Band gaps in crystals that contain sodium

Below you find the band gaps of 8 crystals that contain sodium. None of these values were measured. They were calculated with LDA in GPAW. The crystal structures were relaxed before these calculations. This was done with another method, HSE06. The average atomic mass is given for reference. It follows from the formula of each crystal.

```
crystal                    mean atomic mass (u)  band gap (eV)
Na3VTe4 (P-43m)                            78.8          0.957
Na2BiSbO4 (C2)                             55.1          1.262
KNaNb2O6 (P4/mmm)                          34.4          1.550
NaNbO3 (cubic perovskite)                  32.8          1.615
Na2InH4IO4 (P4/nmm)                        29.6          2.946
Na2InH4O4F (P4/nmm)                        20.7          3.101
Na2InH4BrO4 (P4/nmm)                       25.7          3.165
NaBF4 (Cmcm)                               18.3          7.560
```

A pattern appears when we sort by band gap. As the band gap becomes larger, the mean atomic mass mostly becomes lower. Some crystals may break the pattern. Not every crystal follows this trend. Compare Na2InH4BrO4 with Na2InH4O4F. Na2InH4BrO4 has the larger band gap of the two, 3.165 eV against 3.101 eV. Yet its mean atomic mass is higher, 25.7 u against 20.7 u. Let us start with the band gap. NaBF4 has the largest band gap in the table, at 7.560 eV. Na3VTe4 has the smallest, at 0.957 eV. A calculation does not prove that a crystal can be made. Some of these crystals exist only on paper.